The maximum zone-centre phonon frequency without LO shift, minimum optical phonon frequency and lattice parameter a reported here for 8 crystals of space group F-43m that contain oxygen are calculated values. I obtained them with AM05, as implemented in SIESTA, and list them in the table.

| crystal | max. phonon at Γ, no LO shift (cm⁻¹) | min. optical phonon at Γ (cm⁻¹) | a (Å) |
|---|---|---|---|
| SiCO4 | 1288 | -219.88 | 6.887 |
| TiSiO4 | 1062 | -46.08 | 7.921 |
| CsLiCrO4 | 950 | -68.65 | 8.131 |
| KCaZrTaO6 | 905 | -176.86 | 8.091 |
| KCaZrNbO6 | 890 | -181.97 | 8.096 |
| MgHfTiPbO6 | 872 | -254.19 | 7.963 |
| KCaZrBiO6 | 800 | -200.70 | 8.310 |
| RbIO4 | 780 | -85.89 | 8.468 |

At 8.468 Å, the lattice parameter a of RbIO4 is the largest in the table. The smallest lattice parameter a, 6.887 Å, belongs to SiCO4. As a rule, though not without exception, a crystal with a higher maximum zone-centre phonon frequency without LO shift has a smaller lattice parameter a here. This does not hold for CsLiCrO4 and MgHfTiPbO6. Although CsLiCrO4 has the higher maximum zone-centre phonon frequency without LO shift (950 cm⁻¹ against 872 cm⁻¹), its lattice parameter a (8.131 Å) is larger than that of MgHfTiPbO6 (7.963 Å). I follow the usual convention of reporting imaginary phonon frequencies as negative values. A structure with such a frequency is not stable in this form.